We calculated elastic constant C44, maximum zone-centre phonon frequency without LO shift, density and Poisson's ratio for 12 crystals that contain lanthanum. The method was MACE-MPA-0, and the program was MACE.

```
crystal,structure,C44 (GPa),"max. phonon at Γ, no LO shift (cm⁻¹)",density (g/cm³),Poisson's ratio
KLaGeO4,P4/nmm,46,743,5.247,0.27
La2TiSnO6,R-3,16,607,6.081,0.39
La2ScTiO6,Fm-3m,31,745,6.051,0.37
LaLuBiAs,R3m,49,151,8.388,0.26
LaSc2S4Br,P4/mmm,7,256,3.012,0.37
LaAl3O6,R3,72,741,5.088,0.28
LaB6,Pm-3m,77,1246,4.647,0.28
La2TiCuO6,Fm-3m,74,750,6.569,0.37
LaRu2SbO6,R3,43,489,7.353,0.38
LaLuAl2O6,P-3m1,120,831,6.173,0.32
La2NiSiO6,P4/mmm,105,807,6.734,0.26
La5YO9,R3,57,488,6.380,0.38
```

For the elastic constant C44, LaSc2S4Br marks the low end of the table and LaLuAl2O6 the high end. Where the maximum zone-centre phonon frequency without LO shift is higher, the elastic constant C44 is usually higher too. One exception involves La2TiSnO6 and LaLuBiAs. Of the two, La2TiSnO6 has the higher maximum zone-centre phonon frequency without LO shift, 607 cm⁻¹ to 151 cm⁻¹. Its elastic constant C44, at 16 GPa, is lower than the 49 GPa of LaLuBiAs.